Young's modulus, Poisson's ratio and mean nearest-neighbour distance for a set of crystals of space group Pm-3m

This table holds calculated values of the Young's modulus, Poisson's ratio and mean nearest-neighbour distance for 10 crystals of space group Pm-3m. All calculations used PET-OMAD-S and were run in UPET 0.3.1.

| crystal | Young's modulus (GPa) | Poisson's ratio | mean nearest-neighbour distance (Å) |
|---|---|---|---|
| Ti3AlGe | 90.5 | 0.337 | 2.509 |
| Cs3RbBr4 | 15.2 | 0.296 | 3.558 |
| NaLi3Br4 | 42.2 | 0.247 | 2.785 |
| Rb4Br3Cl | 18.9 | 0.285 | 3.389 |
| Mg8Si3Sn | 86.3 | 0.214 | 2.770 |
| LaY3Se4 | 68.6 | 0.361 | 2.888 |
| Sr3SnO | 86.2 | 0.200 | 2.756 |
| RbK3Cl4 | 24.0 | 0.275 | 3.165 |
| K4BrCl3 | 23.6 | 0.273 | 3.165 |
| HgPb3F8 | 47.5 | 0.401 | 2.464 |

As a rule, the Young's modulus tends to be lower where the mean nearest-neighbour distance is larger. Against the tendency, the Young's modulus of Mg8Si3Sn is higher than that of HgPb3F8 (86.3 GPa against 47.5 GPa), even though Mg8Si3Sn has the larger mean nearest-neighbour distance (2.770 Å against 2.464 Å). With 2.785 Å and 2.770 Å, NaLi3Br4 and Mg8Si3Sn are nearly equal in mean nearest-neighbour distance, yet the Young's modulus is 42.2 GPa for NaLi3Br4 and 86.3 GPa for Mg8Si3Sn.